## Point defects in crystals that contain zirconium: calculated distance to the site's neighbours, density of states near the Fermi level and change in volume per atom

For 14 point defects in crystals that contain zirconium, the table gives the distance to the site's neighbours, density of states near the Fermi level and change in volume per atom. These values come from calculations with r2SCAN, carried out in VASP.

| crystal | crystal structure | defect | mean distance to neighbours (Å) | DOS within 0.4 eV of the Fermi level (states/eV per atom) | change in volume (%) |
|---|---|---|---|---|---|
| Zr | hcp | 2.78% Hf | 3.20 | 1.0 | -0.2 |
| ZrPtSi2 | Pmn2_1 | 25% As | 2.91 | 0.5 | 9.4 |
| Zr3Ti2Si3 | P6_3/mcm | Ag-doped, cell of 32 atoms | 2.79 | 0.6 | 0.5 |
| ZrTi2TaSi8 | Pmm2 | 6.25% Sb | 2.67 | 0.4 | 3.4 |
| ZrCuSiAs | P4/nmm | 12.5% Ni | 2.67 | 0.2 | -0.7 |
| Zr2Hf2C3N | R-3m | Pb-doped, cell of 32 atoms | 2.46 | 0.2 | 2.3 |
| ZrHf2TiN4 | P2/m | 12.5% O | 2.35 | 0.3 | 0.7 |
| ZrHf3N4 | P4/mmm | O-doped, cell of 32 atoms | 2.33 | 0.3 | 0.1 |
| Zr3O | R-3c | H-doped, cell of 32 atoms | 2.31 | 0.6 | 0.1 |
| Zr3HfN4 | Cmmm | Nb-doped, cell of 32 atoms | 2.30 | 0.3 | -0.4 |
| Zr3W3C5 | Cm | 16.7% Hf | 2.26 | 0.4 | -0.5 |
| Zr5Hf3N8 | P-6m2 | 16.7% Ti | 2.22 | 0.3 | -1.0 |
| Zr2TaNbN4 | Pmm2 | Ti-doped, cell of 32 atoms | 2.20 | 0.3 | -0.5 |
| ZrHfC | Pmn2_1 | Ta-doped, cell of 24 atoms | 2.20 | 0.5 | -1.0 |

Grouping by whether they contain silicon, we find a mean distance to the site's neighbours of 2.76 Å for the 4 that do and 2.38 Å for those that do not. The distance to the site's neighbours and the change in volume per atom tend to move together. A larger distance to the site's neighbours usually comes with a larger change in volume per atom, but not in every case. The tendency does not always hold. For Zr with 2.78% Hf the distance to the site's neighbours is 3.20 Å, for Pb-doped Zr2Hf2C3N it is 2.46 Å. The change in volume per atom of Zr with 2.78% Hf is -0.2 %, which is smaller than the 2.3 % of Pb-doped Zr2Hf2C3N.